Formation energy and volume per atom of crystals of three elements

This page collects the calculated formation energy and volume per atom of 14 crystals of three elements, obtained with PBEsol in the unnamed plane-wave code.

```
crystal,structure,formation energy (eV/atom),volume per atom (Å³)
Hf3TaN4,P4/mmm,-1.6652,11.2
IrWO4,I4_1md,-1.3929,11.0
HfTi3O8,R-3m,-3.0194,9.5
Si2Sb2O7,Fd-3m,-1.9124,10.5
Zr3NbN4,Pm-3m,-1.7310,11.5
GaIn3Te4,I-42m,-0.2574,29.6
TaW5Mo2,Pm,-0.0475,15.8
NbP2O6,Pbca,-1.8928,13.0
Al4Co3Ni4,P3m1,-0.3352,11.7
Eu6InAg,P-6m2,-0.1987,30.5
BaMgF4,Cmc2_1,-3.7215,14.5
HoAgTe2,I4_1/amd,-0.8234,27.7
InBSb2,P3m1,0.4507,25.2
GaIn3S4,Cmmm,-0.4588,21.1
```

In most cases, a crystal with a larger volume per atom also has a higher formation energy. BaMgF4 and IrWO4 are an exception. With 14.5 Å³ against 11.0 Å³, BaMgF4 has the larger volume per atom, yet its formation energy of -3.7215 eV/atom is lower than the -1.3929 eV/atom of IrWO4. HoAgTe2 also deviates. Its volume per atom of 27.7 Å³ is larger than the 15.8 Å³ of TaW5Mo2, but its formation energy of -0.8234 eV/atom is lower than the -0.0475 eV/atom of TaW5Mo2. Of all entries, Eu6InAg has the largest volume per atom (30.5 Å³) and HfTi3O8 the smallest volume per atom (9.5 Å³). Averaged over the 4 crystals that contain indium, the volume per atom is 26.6 Å³. For the others it is 13.6 Å³.